Formation energy and mean nearest-neighbour distance for a set of crystals of space group P2_1/c

Using PET-OMat-S+D3(BJ) in UPET, we obtained the formation energy and mean nearest-neighbour distance of 9 crystals of space group P2_1/c. The table shows them.

| crystal | formation energy (eV/atom) | mean nearest-neighbour distance (Å) |
|---|---|---|
| IrBi2 | −0.007 | 2.7234 |
| CdP4 | −0.060 | 2.2749 |
| AsPS3 | −0.228 | 2.1654 |
| H3CBr | −0.287 | 1.2641 |
| H3CCl | −0.375 | 1.2317 |
| IrAs2 | −0.479 | 2.4450 |
| IrP2 | −0.780 | 2.2484 |
| CsInS3 | −0.835 | 2.5344 |
| InAgBr4 | −0.877 | 2.6841 |

Here, knowing the mean nearest-neighbour distance says little about the formation energy. For mean nearest-neighbour distance, IrBi2 stands at the top with 2.7234 Å. H3CCl stands at the bottom with 1.2317 Å.